# Films that contain nickel: work function and net spin moment per atom

The work function and net spin moment per atom shown here were obtained from LDA calculations in SIESTA for 8 films that contain nickel. The crystal structures used here had been relaxed beforehand with PBE.

```
crystal        crystal structure    film  work function (eV)  net moment per atom (μB)
Ni2Au(100)                  C2/m  13.1 Å               5.322                      0.38
Ni3Pt(001)                  C2/c   3.7 Å               5.315                      0.66
MnAlNi(11-20)           P6_3/mmc   4.1 Å               4.674                      1.15
Fe2NiNO(110)                I4mm   5.9 Å               4.579                      1.28
MnNi2Sn(110)             Heusler   8.6 Å               4.498                      1.07
Ni2Cu(11-20)           CdI2 type   6.3 Å               4.488                      0.40
MnNiAs(110)         half-Heusler   8.0 Å               4.443                      1.32
Fe2CoNi(100)                Imm2   7.4 Å               4.226                      1.94
```

Fe2CoNi(100) had the largest net spin moment per atom of all the crystals, 1.94 μB, whereas the net spin moment per atom of Ni2Au(100) was the smallest, 0.38 μB. I found that a larger work function usually went together with a smaller net spin moment per atom. This did not hold for MnAlNi(11-20) and Ni2Cu(11-20). The work function of MnAlNi(11-20) was larger, 4.674 eV against 4.488 eV, yet its net spin moment per atom was larger, 1.15 μB against 0.40 μB. With a work function of 4.498 eV, MnNi2Sn(110) was almost level with Ni2Cu(11-20), which had 4.488 eV. The net spin moment per atom of the two, however, was 1.07 μB and 0.40 μB, a clear difference.